Calculated with r2SCAN in GPAW, the band gap and net spin moment per atom of 6 crystals of space group R3m are collected in the table below. Before these calculations, all structures were relaxed with PBEsol. The column of mean atomic mass needs no calculation, since it follows from the formula.

<table>
<tr><th>crystal</th><th>mean atomic mass (u)</th><th>band gap (eV)</th><th>net moment per atom (μB)</th></tr>
<tr><td>CoO</td><td>37.5</td><td>0.53</td><td>0.0</td></tr>
<tr><td>CrCuS2</td><td>44.9</td><td>0.56</td><td>0.8</td></tr>
<tr><td>MnZnS2</td><td>46.1</td><td>1.01</td><td>1.2</td></tr>
<tr><td>KTiPBr</td><td>49.5</td><td>0.00</td><td>0.2</td></tr>
<tr><td>MnCdS2</td><td>57.9</td><td>0.93</td><td>1.2</td></tr>
<tr><td>KTiPI</td><td>61.2</td><td>0.00</td><td>0.2</td></tr>
</table>

Averaged over the 3 crystals that contain sulfur, the band gap comes to 0.83 eV. For the others the mean is 0.18 eV. Crystals with a larger band gap mostly have a larger net spin moment per atom as well. With a band gap of 0.53 eV, CoO exceeds KTiPBr (0.00 eV) in this respect, yet the net spin moment per atom of CoO, 0.0 μB, is smaller than that of KTiPBr, 0.2 μB.